### Net spin moments per atom of crystals that contain oxygen

We look at 8 crystals that contain oxygen. The table gives their net spin moments per atom. The values were calculated in VASP with optB88-vdW+U. The atomic positions and cells had already been relaxed with PBEsol. The mean atomic mass is not a calculated result. It follows from the formula.

| crystal | structure | net moment per atom (μB) | mean atomic mass (u) |
|---|---|---|---|
| Gd2SbO2 | I4/mmm | 2.803 | 93.65 |
| GdScO3 | Pnma | 1.400 | 50.04 |
| Pr2SeO2 | P-3m1 | 0.800 | 78.56 |
| GdYSc2O6 | Pmn2_1 | 0.700 | 43.21 |
| V3WO8 | Cmmm | 0.416 | 38.72 |
| MnFeC2O6 | R-3 | 0.100 | 23.08 |
| Cd5CuO6 | P31m | 0.084 | 60.13 |
| CuCrO2 | C2/m | 0.000 | 36.88 |

There is a trend. A higher mean atomic mass tends to go with a larger net spin moment per atom. The trend fails for Cd5CuO6 and GdYSc2O6. Their mean atomic mass values are 60.13 u and 43.21 u. Their net spin moment per atom values are 0.084 μB and 0.700 μB. The net spin moment per atom of Cd5CuO6 is smaller, although its mean atomic mass is higher. 3 crystals in the table contain gadolinium. Their mean net spin moment per atom is 1.634 μB. The other crystals have a mean net spin moment per atom of 0.280 μB. Gd2SbO2 has the largest net spin moment per atom in the table, 2.803 μB. The smallest net spin moment per atom belongs to CuCrO2, with 0.000 μB.